Effective electron mass and band gap for a set of crystals with the rock-salt structure

For 6 crystals with the rock-salt structure, the table shows the effective electron mass and band gap. These were obtained from PBE calculations in FLEUR. These calculations start from structures relaxed with PBEsol. The column with the mean atomic mass is not a computed result. It is derived from the formula. Band gaps calculated with PBE are usually smaller than measured ones.

```
crystal  electron mass (mₑ)  mean atomic mass (u)  band gap (eV)
KF                     0.54                  29.0           6.29
RbF                    0.47                  52.2           5.78
MgO                    0.35                  20.2           4.69
CsI                    0.34                 129.9           4.04
BaSe                   0.41                 108.2           1.97
PbTe                   0.13                 167.4           0.72
```

Of all crystals in the table, KF has the largest band gap, at 6.29 eV. The smallest band gap belongs to PbTe, at 0.72 eV. Crystals with a larger band gap mostly have a larger effective electron mass as well. There are exceptions. MgO does not fit the pattern when set beside BaSe. Its band gap is larger (4.69 eV against 1.97 eV). Its effective electron mass is smaller (0.35 mₑ against 0.41 mₑ).